This table holds calculated values, not measured ones: the volume per atom and density of 19 crystals that contain lanthanum, obtained with PBEsol in Quantum ESPRESSO 7.5. The column for mean atomic mass needs no calculation. It follows from the formula of each crystal.

| crystal | structure | mean atomic mass (u) | volume per atom (Å³) | density (g/cm³) |
|---|---|---|---|---|
| LaAlO3 | Imma | 42.8 | 10.8 | 6.559 |
| LaB4 | P4/mbm | 36.4 | 11.0 | 5.514 |
| La2CoGeO6 | P4/mmm | 50.5 | 11.3 | 7.425 |
| La2ScGaO6 | Fm-3m | 48.8 | 12.2 | 6.624 |
| LaMgInO4 | I4mm | 48.9 | 12.5 | 6.483 |
| La2Si3N4O3 | P-42_1m | 38.8 | 12.8 | 5.023 |
| SrLaCuO4 | Cmmm | 50.6 | 12.9 | 6.502 |
| KLaSn2O6 | I-42m | 51.1 | 13.3 | 6.405 |
| La2Cu2PbO6 | I4/mmm | 64.4 | 13.3 | 8.024 |
| LaB2BrO4 | P-1 | 38.1 | 13.9 | 4.559 |
| La4Y2O9 | C2/m | 58.5 | 15.0 | 6.454 |
| LaH2 | rutile | 47.0 | 15.9 | 4.919 |
| LaFe2Ge2 | I4/mmm | 79.2 | 16.6 | 7.904 |
| La4H3N3 | P2/m | 60.1 | 16.8 | 5.933 |
| LaPd5 | P6/mmm | 111.8 | 18.0 | 10.333 |
| La2SeO2 | P-3m1 | 77.8 | 20.2 | 6.403 |
| LaYSn6 | Fm-3m | 117.5 | 25.7 | 7.581 |
| La6ZnAlC2 | P4/mmm | 95.0 | 26.9 | 5.857 |
| CsLaCl4 | R-3m | 68.9 | 32.6 | 3.516 |

A higher mean atomic mass usually goes with a larger volume per atom here. Compare La2CoGeO6 with LaB2BrO4. Although La2CoGeO6 has the higher mean atomic mass, 50.5 u against 38.1 u, its volume per atom of 11.3 Å³ is smaller than that of LaB2BrO4, 13.9 Å³. Of the crystals in the table, 11 contain oxygen. Their mean volume per atom is 13.5 Å³, while the others average 20.4 Å³. I find the largest volume per atom for CsLaCl4, 32.6 Å³, and the smallest for LaAlO3, 10.8 Å³.